## Data brief: formation energy, Debye temperature, shear modulus and elastic constant C13 of crystals that contain antimony

Below are 11 crystals that contain antimony with their formation energy, Debye temperature, shear modulus and elastic constant C13. All values were calculated with PBE using VASP.

```
crystal     structure  formation energy (eV/atom)  elastic Debye temperature (K)  shear modulus (GPa)  C13 (GPa)
Bi3Sb5            R3m                        0.00                          167.6                   20      20.37
BiSb7             R3m                        0.01                          179.5                   20      21.01
In5Sb4As        I-4m2                       -0.13                          195.1                   20      29.49
In5Sb3As2       I-4m2                       -0.15                          202.5                   21      31.19
In2SbP           P3m1                       -0.11                          220.1                   22      23.41
In3SbP2         I-4m2                       -0.15                          242.0                   25      38.25
AlGa3Sb4        P-4m2                       -0.16                          251.7                   28      31.70
GaAlSb2         P-4m2                       -0.16                          264.2                   29      33.32
Al3GaSb3As        R3m                       -0.22                          288.0                   30      25.61
Al4SbAs2P       P-42m                       -0.40                          375.4                   38      47.39
BSb          wurtzite                        0.38                          469.7                   86      23.38
```

The elastic constant C13 and the formation energy broadly run in opposite directions: crystals with a higher elastic constant C13 generally have a lower formation energy. In3SbP2 and Al3GaSb3As run against this: In3SbP2 has the higher elastic constant C13 (38.25 GPa against 25.61 GPa), yet its formation energy is higher, -0.15 eV/atom against -0.22 eV/atom.

Of the entries, 3 contain phosphorus. Their mean elastic constant C13 is 36.35 GPa, compared with 27.01 GPa for the others. A similar elastic constant C13 does not mean a similar formation energy. For In2SbP and BSb the elastic constant C13 is 23.41 GPa and 23.38 GPa, but the formation energy is -0.11 eV/atom and 0.38 eV/atom. Al4SbAs2P has the highest elastic constant C13 (47.39 GPa), while Bi3Sb5 has the lowest elastic constant C13 (20.37 GPa).